Band gap, density of states near the Fermi level and maximum zone-centre phonon frequency without LO shift of crystals of two elements

We calculated the band gap, density of states near the Fermi level and maximum zone-centre phonon frequency without LO shift of 14 crystals of two elements. The method was rVV10, and the program was VASP.

| crystal | structure | band gap (eV) | DOS within 0.2 eV of the Fermi level (states/eV per atom) | max. phonon at Γ, no LO shift (cm⁻¹) |
|---|---|---|---|---|
| TiNb | CsCl type | 0.00 | 2.11 | 216.34 |
| NbV | CsCl type | 0.00 | 1.88 | 240.99 |
| NbRu | CsCl type | 0.00 | 1.66 | 135.92 |
| TaNb | CsCl type | 0.00 | 1.49 | 193.60 |
| YZn | CsCl type | 0.00 | 1.17 | 141.59 |
| CoSn | NiAs type | 0.00 | 1.02 | 203.30 |
| NbW | CsCl type | 0.00 | 0.67 | 228.97 |
| FeTe | P4/nmm | 0.00 | 0.67 | 260.18 |
| TiSn | NiAs type | 0.00 | 0.65 | 246.87 |
| PdSn | NiAs type | 0.00 | 0.54 | 196.76 |
| FeSi2 | P4/mmm | 0.00 | 0.40 | 532.56 |
| In2Te3 | R-3m | 0.00 | 0.32 | 133.04 |
| HfTe2 | CdI2 type | 0.00 | 0.26 | 169.22 |
| WSi2 | I4/mmm | 0.00 | 0.10 | 429.73 |

FeSi2 has the highest maximum zone-centre phonon frequency without LO shift in the table, 532.56 cm⁻¹. In2Te3 has the lowest, 133.04 cm⁻¹. Knowing the density of states near the Fermi level of a crystal here does not tell us much about its maximum zone-centre phonon frequency without LO shift.